# Crystals of space group C2/m that contain oxygen compared by static permittivity and bulk modulus

Unnamed-code calculations with PBEsol gave the static permittivity and bulk modulus of the 10 crystals of space group C2/m that contain oxygen in the table. Such calculations cannot tell whether all of these crystals can be prepared. Some of them are known only on paper.

```
crystal,static relative permittivity,bulk modulus (GPa)
Ba2LaTaO6,40.09,132
Sr4TiSnO8,26.70,128
MgAs2O6,19.45,52
ThZr2O6,18.02,141
HfGeO4,14.80,150
TaGaO4,13.77,189
Sc2InCu3O6,12.33,142
Ga2O3,11.85,170
Ba2Ag2O3,11.26,50
CaMgCdO3,10.69,107
```

TaGaO4 has the highest bulk modulus in the table (189 GPa), and Ba2Ag2O3 has the lowest bulk modulus (50 GPa). The table shows no clear relation between static permittivity and bulk modulus.